Computed density and mean nearest-neighbour distance of crystals that contain indium

Here are 12 crystals that contain indium with their density and mean nearest-neighbour distance, calculated with PBE using the unnamed plane-wave code. As for the mean atomic mass, that is taken from the formula rather than calculated. With PBE, volumes tend to come out a little larger than measured, which makes the densities a little too low. Whether all of these crystals can be made is not something these calculations tell us. Some are known only on paper.

```
crystal	mean atomic mass (u)	density (g/cm³)	mean nearest-neighbour distance (Å)
Al2GaInAsP3 (Cm)	50.8	3.697	2.413
AlIn3P2N2 (Imm2)	57.7	4.875	2.194
In5As2P3 (Cm)	81.7	4.904	2.601
In2AsP (Cm)	83.9	4.978	2.607
In4SbAsP2 (Pm)	89.7	5.025	2.630
Ga3InAs4 (R3m)	78.0	5.141	2.506
AlIn5Sb4N2 (Pm)	93.0	5.683	2.412
InSn (NiAs type)	116.8	6.464	3.111
La2Ga5In5Co (I-4m2)	96.9	6.756	2.778
InSn3 (I4/mmm)	117.7	7.016	3.351
InN (NiAs type)	64.4	7.964	2.379
InBi (NiAs type)	161.9	8.435	3.178
```

- Broadly speaking, a crystal with a larger mean nearest-neighbour distance also has a higher mean atomic mass, but the pattern is not strict.
- In5As2P3 and AlIn5Sb4N2 go the other way. The mean nearest-neighbour distance is 2.601 Å for In5As2P3 and 2.412 Å for AlIn5Sb4N2, so larger for In5As2P3, but the mean atomic mass of In5As2P3 is lower, 81.7 u against 93.0 u.
- Likewise, Al2GaInAsP3 has a larger mean nearest-neighbour distance than InN, 2.413 Å against 2.379 Å, but a lower mean atomic mass, 50.8 u against 64.4 u.
- In terms of mean nearest-neighbour distance, the range runs from 2.194 Å for AlIn3P2N2 up to 3.351 Å for InSn3.